# Calculated ionisation energy and band gap, films with (100) faces that contain oxygen

We calculate ionisation energy and band gap for 6 films with (100) faces that contain oxygen with PBE, running VASP 6.6.1, and list the results below. The structures come from an earlier relaxation with r2SCAN, a different method from the one used here.

```
crystal          crystal structure    film  ionisation energy (eV)  band gap (eV)
Sr2TaGaO6(100)                I4/m  11.1 Å                    5.84          3.259
ZrO2(100)                 P4_2/nmc   7.2 Å                    5.86          3.474
MgSb2O6(100)              P4_2/mnm   9.4 Å                    8.16          1.856
GeO2(100)                     Pbcn   6.5 Å                    8.40          2.120
LaTaSiGeO8(100)              I-4m2  10.4 Å                    6.81          2.597
Mg4ZnO5(100)                  C2/m  17.2 Å                    4.32          0.259
```

The band gap spans from 0.259 eV for Mg4ZnO5(100) to 3.474 eV for ZrO2(100). The ionisation energy does not follow the band gap in any clear way here.